This table collects r2SCAN results for the maximum gap near the Fermi level and distance to the site's neighbours of 9 niobium-doped crystals. I performed the calculations with the unnamed plane-wave code.

| crystal | crystal structure | defect | max. gap near the Fermi level (eV) | mean distance to neighbours (Å) |
|---|---|---|---|---|
| YTaO4 | C2/c | Nb-doped, cell of 24 atoms | 4.25 | 1.89 |
| BiVO4 | I4_1/a | Nb-doped, cell of 24 atoms | 2.44 | 1.87 |
| Si3N4 | P6_3/m | Nb-doped, cell of 42 atoms | 2.12 | 1.97 |
| TiNiO3 | R-3 | Nb-doped, cell of 40 atoms | 2.03 | 2.01 |
| SiC | zinc blende | Nb-doped, cell of 54 atoms | 1.70 | 2.03 |
| WTeSe | – | Nb-doped, sheet, cell of 36 atoms | 1.30 | 2.68 |
| WMoTe4 | – | Nb-doped, sheet, cell of 36 atoms | 1.06 | 2.78 |
| Bi2SeO2 | I4/mmm | Nb-doped, cell of 25 atoms | 0.88 | 2.11 |
| PbTe | rock salt | Nb-doped, cell of 32 atoms | 0.60 | 3.05 |

Crystals with a larger distance to the site's neighbours tend to have a smaller maximum gap near the Fermi level. An exception is found for Nb-doped YTaO4 and Nb-doped BiVO4: the distance to the site's neighbours of Nb-doped YTaO4 is larger (1.89 Å against 1.87 Å), yet its maximum gap near the Fermi level is larger (4.25 eV against 2.44 eV).